## Computed ionisation energy and minimum direct gap for sheets that contain bismuth

For 10 sheets that contain bismuth, the ionisation energy and minimum direct gap have been calculated with HSE06, using VASP. The results are collected in the table below. All calculations start from structures that had previously been relaxed with PBE+D3(BJ).

```
crystal	form	ionisation energy (eV)	minimum direct gap (eV)
Bi4Te5Se	single layer	5.722	1.770
Bi3SbTe3Se3	single layer	5.551	1.262
Bi2Se3	turned 180°, Se over Bi	5.895	1.011
Bi2Te3	turned 180°, Te over Bi	5.231	1.003
Bi2Se2S	2 layers	5.930	0.975
Bi2TeSe2	2 layers	5.545	0.907
BiSb3Te2Se4	2 layers	5.429	0.848
BiSbTe3	2 layers	4.964	0.749
Bi2Te2Se	3 layers	5.221	0.667
BiSb3Te5Se	2 layers	4.881	0.646
```

The minimum direct gap ranges from 0.646 eV for BiSb3Te5Se to 1.770 eV for Bi4Te5Se. On the whole, ionisation energy and minimum direct gap move in the same direction across the table, although individual crystals depart from this. This does not hold for Bi2Se2S and Bi3SbTe3Se3. The ionisation energy is 5.930 eV for Bi2Se2S and 5.551 eV for Bi3SbTe3Se3, while the minimum direct gap is 0.975 eV and 1.262 eV, so the minimum direct gap of Bi2Se2S is smaller.